**Iodine-doped crystals: change in volume per atom and distance to the site's neighbours**

The following table holds 9 iodine-doped crystals. For each of them the change in volume per atom and distance to the site's neighbours were calculated with CHGNet 0.3.0+D3(BJ), and the program used was the chgnet package.

```
crystal     crystal structure                     defect  change in volume (%)  mean distance to neighbours (Å)
ZnCd2S3                  Imm2  I-doped, cell of 30 atoms                   3.3                            2.915
Mo3TeSe4S                  Cm  I-doped, cell of 27 atoms                   2.8                            2.675
HfS3                   P2_1/m  I-doped, cell of 32 atoms                   2.6                            2.970
WMoSe4                  P-6m2  I-doped, cell of 24 atoms                   2.5                            2.756
WMoSe3S                  P3m1  I-doped, cell of 24 atoms                   2.4                            2.755
Mo2SeS3                 P-3m1  I-doped, cell of 36 atoms                   1.8                            2.737
ZrHf2S6                 P-3m1  I-doped, cell of 36 atoms                   1.4                            2.902
AlS                    P6_3mc  I-doped, cell of 48 atoms                   0.9                            2.671
MgCd2Te2Se               P3m1  I-doped, cell of 24 atoms                   0.8                            3.056
```

The change in volume per atom ranges from 0.8 % for I-doped MgCd2Te2Se up to 3.3 % for I-doped ZnCd2S3. The change in volume per atom and the distance to the site's neighbours do not appear to be related in any clear way here.